Computed surface energy, density of states near the Fermi level and work function of films that contain zirconium

For 9 films that contain zirconium, surface energy, density of states near the Fermi level and work function were calculated with PBEsol in CP2K 2026.2 and are given in the table.

```
crystal,crystal structure,film,surface energy (J/m²),DOS within 0.2 eV of the Fermi level (states/eV per atom),work function (eV)
Zr3MoC4(010),C2/m,8.1 Å,3.1,0.33,3.422
ZrHfTi4N6(100),C2/m,13.8 Å,3.1,0.37,3.422
ZrTi4N5(001),Immm,15.1 Å,2.9,0.43,3.066
ZrTi2N3(010),Immm,8.7 Å,1.6,0.46,2.740
ZrNb3C2N2(11-20),P3m1,6.1 Å,3.2,0.52,3.806
ZrTi2WC4(11-20),R-3m,4.7 Å,3.6,0.53,4.056
ZrHfSi2(010),Pmc2_1,10.5 Å,2.5,0.63,4.010
ZrMoN2(11-20),P-6m2,5.9 Å,2.4,0.71,3.784
ZrTiSi2(010),Pmc2_1,5.1 Å,2.5,1.16,4.027
```

At the top of the range in density of states near the Fermi level stood ZrTiSi2(010) with 1.16 states/eV per atom, and at the bottom Zr3MoC4(010) with 0.33 states/eV per atom. Where the work function was larger, the density of states near the Fermi level was mostly higher too.

Against this tendency, Zr3MoC4(010) had a larger work function than ZrTi2N3(010) (3.422 eV and 2.740 eV) but a lower density of states near the Fermi level (0.33 states/eV per atom and 0.46 states/eV per atom). ZrHfSi2(010) and ZrTiSi2(010) had nearly the same work function (4.010 eV and 4.027 eV) but clearly different density of states near the Fermi level: 0.63 states/eV per atom against 1.16 states/eV per atom.